Crystals that contain sodium: band gap and mean nearest-neighbour distance

Below are 8 crystals that contain sodium. For each one, the table shows the band gap and mean nearest-neighbour distance that come out of our PBEsol calculations in SIESTA 5.4.2.

```
crystal    structure  band gap (eV)  mean nearest-neighbour distance (Å)
Cs4Ba5Na3       Amm2           0.00                                4.120
Cs4Ba3Na5       Amm2           0.00                                4.056
Cs4BaNa7       P-3m1           0.00                                4.029
NaGaTe2       I4/mcm           0.00                                2.850
K3NaH4         Pm-3m           2.04                                2.726
NaGe2      CdI2 type           0.00                                2.700
NaBeAs      P6_3/mmc           1.32                                2.496
NaLi3H4        Pm-3m           3.27                                2.128
```

The mean nearest-neighbour distance runs from 2.128 Å for NaLi3H4 up to 4.120 Å for Cs4Ba5Na3. If we compare any two crystals, the one with the larger band gap most often has the smaller mean nearest-neighbour distance. Compare K3NaH4 with NaGe2. With 2.04 eV against 0.00 eV, K3NaH4 has the larger band gap, yet its mean nearest-neighbour distance of 2.726 Å comes out larger than the 2.700 Å we find for NaGe2.